## Lattice parameter a, band gap, maximum zone-centre phonon frequency without LO shift and density of crystals of space group P-4m2

The table lists the lattice parameter a, band gap, maximum zone-centre phonon frequency without LO shift and density of 10 crystals of space group P-4m2, all calculated with LDA in the unnamed code.

| crystal | a (Å) | band gap (eV) | max. phonon at Γ, no LO shift (cm⁻¹) | density (g/cm³) |
|---|---|---|---|---|
| Zr3HfS8 | 4.33 | 0.7 | 377.2 | 5.024 |
| ZrHfS4 | 4.32 | 0.6 | 380.2 | 5.664 |
| Ti2Pt2SiGe | 4.13 | 0.9 | 345.3 | 9.796 |
| AlInP2 | 3.98 | 1.5 | 420.1 | 3.806 |
| GaAlAs2 | 3.97 | 1.0 | 373.5 | 4.619 |
| GaAlP2 | 3.83 | 1.4 | 440.6 | 3.320 |
| ZrHfO4 | 3.55 | 4.2 | 665.6 | 8.624 |
| CaHfNi2C2 | 3.53 | 0.0 | 926.3 | 7.320 |
| LuTaO4 | 3.50 | 2.0 | 679.5 | 10.873 |
| Si3C | 3.39 | 0.0 | 634.5 | 2.799 |

As a rule, the crystals with the larger lattice parameter a show the lower maximum zone-centre phonon frequency without LO shift. Zr3HfS8 and Ti2Pt2SiGe run against this trend: Zr3HfS8 has the larger lattice parameter a (4.33 Å against 4.13 Å), yet its maximum zone-centre phonon frequency without LO shift is higher, 377.2 cm⁻¹ against 345.3 cm⁻¹.

CaHfNi2C2 and LuTaO4 have nearly the same lattice parameter a, 3.53 Å and 3.50 Å, but their maximum zone-centre phonon frequency without LO shift differs clearly: 926.3 cm⁻¹ against 679.5 cm⁻¹. At the top of the range in maximum zone-centre phonon frequency without LO shift stands CaHfNi2C2 with 926.3 cm⁻¹. At the bottom stands Ti2Pt2SiGe with 345.3 cm⁻¹.